The table below lists the formation energy, density of states near the Fermi level and mean nearest-neighbour distance of 19 crystals of space group Immm, all calculated with LDA in SIESTA 5.4.2.

```
crystal	formation energy (eV/atom)	DOS within 0.2 eV of the Fermi level (states/eV per atom)	mean nearest-neighbour distance (Å)
PdRh2	0.0772	1.7	2.66
NiIr2	-0.0173	1.1	2.58
NiRu2	0.0628	0.9	2.57
Pd2Mo	-0.1615	0.7	2.69
NbV3SiC3	-0.0737	0.7	2.08
BiSbTe3	-0.0506	0.6	3.10
Pt2Mo	-0.4154	0.6	2.70
TaPd2	-0.5148	0.6	2.74
NiCu2	0.0217	0.5	2.45
BiSbSe3	-0.1262	0.5	2.90
NbMo3	-0.0901	0.5	2.71
Zr2AlSi2	-0.8370	0.4	2.55
Hf2AlSi2	-0.7248	0.4	2.52
Sc3FeC4	-0.5918	0.4	1.86
NiRu2Si6	-0.4150	0.4	2.32
Zn2HgSe3	-0.3120	0.3	2.63
NiPd2Si6	-0.3168	0.3	2.37
Zr3CN2	-1.9799	0.3	2.28
Zn2SnSe3	-0.3832	0.2	2.66
```

- Of the crystals in the table, PdRh2 has the highest formation energy, 0.0772 eV/atom, and Zr3CN2 has the lowest, -1.9799 eV/atom.
- In most cases, the crystal with the higher density of states near the Fermi level also has the higher formation energy.
- A counterexample is found in Pd2Mo and NiCu2: 0.7 states/eV per atom against 0.5 states/eV per atom in density of states near the Fermi level, so Pd2Mo has the higher density of states near the Fermi level, but -0.1615 eV/atom against 0.0217 eV/atom in formation energy, so its formation energy is lower.
- One more exception: the density of states near the Fermi level is higher for Zr2AlSi2 (0.4 states/eV per atom) than for Zn2SnSe3 (0.2 states/eV per atom), but the formation energy of Zr2AlSi2, -0.8370 eV/atom, is lower than the -0.3832 eV/atom found for Zn2SnSe3.